We calculated the maximum atomic spin moment and band gap for 6 crystals that contain phosphorus with HSE06 in VASP. The results are given in the table. The structures used here had first been relaxed with a different method, rev-vdW-DF2. The mean atomic mass in the table was not a result of the calculations but followed directly from the formula.

```
crystal,mean atomic mass (u),max. spin moment of an atom (μB),band gap (eV)
Mn2As3P2BrCl2 (Cm),55,4.348,0.00
CrPS3 (C2/m),36,3.254,0.00
MnPO3 (C2/m),27,4.564,4.51
MnPSe3 (R-3),65,4.452,2.15
CrPS4 (C2/m),35,3.061,2.04
MnNiP2S6 (C2),37,4.427,2.29
```

As a rule, though not without exceptions, the crystals with the larger band gap were also those with the larger maximum atomic spin moment. One exception was CrPS4. Its band gap of 2.04 eV was larger than the 0.00 eV of Mn2As3P2BrCl2, but its maximum atomic spin moment of 3.061 μB was smaller than the 4.348 μB of Mn2As3P2BrCl2.